The data set covers 8 crystals of space group P-6m2. Their minimum direct gap and volume per atom are computed values, from SCAN calculations run in GPAW. The column giving mean atomic mass is obtained from each formula and is not an outcome of the calculations.

| crystal | minimum direct gap (eV) | volume per atom (Å³) | mean atomic mass (u) |
|---|---|---|---|
| KZnSb | 0.67 | 30.7 | 75.41 |
| KSr2AsBr2 | 0.91 | 34.0 | 74.84 |
| BaLiAs | 0.94 | 27.3 | 73.06 |
| SrLiAs | 1.32 | 24.1 | 56.49 |
| LuY2ScO6 | 3.73 | 14.0 | 49.37 |
| CaLiAs | 1.55 | 21.4 | 40.65 |
| LiInO2 | 1.51 | 12.2 | 38.44 |
| LiScO2 | 3.52 | 11.3 | 20.97 |

Crystals with a larger volume per atom generally also have a higher mean atomic mass, although the pattern is not without exceptions. KSr2AsBr2 and KZnSb go against this tendency. The volume per atom of KSr2AsBr2 is larger (34.0 Å³ compared with 30.7 Å³), but its mean atomic mass, at 74.84 u, is lower than the 75.41 u of KZnSb. For CaLiAs 21.4 Å³, SrLiAs 24.1 Å³, BaLiAs 27.3 Å³, the volume per atom increases without interruption as the changing element moves down its group.